This page collects Poisson's ratio and transverse speed of sound for 9 crystals of three elements. All values come from PBE+D4 calculations in VASP.

| crystal | Poisson's ratio | transverse speed of sound (km/s) |
|---|---|---|
| Ba4TeSe3 (Pm-3m) | 0.26 | 2.03 |
| InAlSb2 (P-4m2) | 0.29 | 2.20 |
| GaAlSb2 (P-4m2) | 0.27 | 2.48 |
| AlIn3P4 (P-43m) | 0.29 | 2.83 |
| GaInP2 (P-4m2) | 0.27 | 2.98 |
| Al5AuS8 (F-43m) | 0.33 | 3.05 |
| AlInP2 (P-4m2) | 0.29 | 3.21 |
| Al3InP4 (P-43m) | 0.28 | 3.69 |
| Li2MgO2 (P-3m1) | 0.19 | 5.60 |

Of all crystals in the table, Al5AuS8 has the highest Poisson's ratio (0.33) and Li2MgO2 the lowest (0.19). Across the table, Poisson's ratio and transverse speed of sound vary without a clear pattern between them. Averaging the Poisson's ratio gives 0.29 over the 6 crystals that contain aluminium and 0.24 over the others.